# Gap between filled and empty levels and maximum atomic spin moment of point defects in crystals that contain scandium

I calculated gap between filled and empty levels and maximum atomic spin moment for 7 point defects in crystals that contain scandium with r2SCANh, using VASP. The results are collected in the table below. I took the crystal structures from a previous relaxation with PBEsol.

| crystal | crystal structure | defect | gap between filled and empty levels (eV) | max. spin moment of an atom (μB) |
|---|---|---|---|---|
| Sc3PO7 | R3m | 14.3% F | 0.997 | 0.240 |
| ScGa2InO6 | P-3m1 | Cd-doped, cell of 30 atoms | 0.818 | 0.314 |
| ScAlTeC | R3m | Sc vacancy, cell of 27 atoms | 1.352 | 0.329 |
| ScAl3O6 | R3 | Al vacancy (site 3 of 3), cell of 39 atoms | 0.616 | 0.509 |
| ScGaO3 | C2/m | 16.7% N | 1.766 | 0.583 |
| ScInCS | P3m1 | C vacancy, cell of 35 atoms | 0.716 | 0.594 |
| ScNbGe2O8 | I-4 | Ge vacancy (site 1 of 2), cell of 23 atoms | 1.690 | 0.693 |

- Within this set, the gap between filled and empty levels does not follow the maximum atomic spin moment in any recognizable manner.
- A pair with similar maximum atomic spin moment but distinct gap between filled and empty levels is ScGaO3 with 16.7% N (0.583 μB, 1.766 eV) and the C vacancy in ScInCS (0.594 μB, 0.716 eV).
- The largest gap between filled and empty levels in the table belongs to ScGaO3 with 16.7% N (1.766 eV), the smallest to the Al vacancy in ScAl3O6 (0.616 eV).